Below are distance to the site's neighbours and substitution energy of 16 copper-doped crystals, all computed with SevenNet-l3i5 in SevenNet.

```
crystal     crystal structure                                                              defect  mean distance to neighbours (Å)  substitution energy (eV)
Ti                        hcp                                          Cu-doped, cell of 36 atoms                           2.8347                      -0.1
FeCo3Ni3Pt              P-4m2                                          Cu-doped, cell of 32 atoms                           2.5915                       0.0
MgHgTeSe                  R3m                                          Cu-doped, cell of 28 atoms                           2.5089                       0.2
NaZnAs                 P4/nmm                                          Cu-doped, cell of 24 atoms                           2.6006                       0.4
LaRu2P2                I4/mmm                                          Cu-doped, cell of 25 atoms                           2.3838                       0.9
Li2FeCoP2               P-4m2                                          Cu-doped, cell of 24 atoms                           2.7066                       0.9
ZrRuP                   P-62m                                          Cu-doped, cell of 27 atoms                           2.7921                       1.0
MgZnSe2                  R-3m                                          Cu-doped, cell of 28 atoms                           2.6494                       1.1
MgGeP2                  I-42d                                          Cu-doped, cell of 40 atoms                           2.3284                       1.1
LaAl2Ru2B              P4/mmm                                          Cu-doped, cell of 24 atoms                           2.1155                       1.2
CeMgPd                  P-62m                                          Cu-doped, cell of 27 atoms                           3.0211                       1.3
LiC6                   P6/mmm  Cu-doped, −3% biaxial strain in the (0001) plane, cell of 42 atoms                           2.6040                       1.9
Mg3H3N                  Pm-3m                                          Cu-doped, cell of 28 atoms                           2.1215                       2.2
CoNiSi4                  Pmmn                                          Cu-doped, cell of 24 atoms                           2.4272                       2.5
ZnGa2O4                spinel                                          Cu-doped, cell of 28 atoms                           1.9997                       2.7
CaSe                rock salt                                          Cu-doped, cell of 32 atoms                           2.8209                       4.5
```

The distance to the site's neighbours is largest for Cu-doped CeMgPd, at 3.0211 Å, and smallest for Cu-doped ZnGa2O4, at 1.9997 Å. The substitution energy does not follow the distance to the site's neighbours in any clear way. The distance to the site's neighbours of Cu-doped FeCo3Ni3Pt (2.5915 Å) is close to that of Cu-doped LiC6 (2.6040 Å). Their substitution energies, 0.0 eV and 1.9 eV, are not. Neutral defects only. The energies assume atoms are exchanged with the pure elements.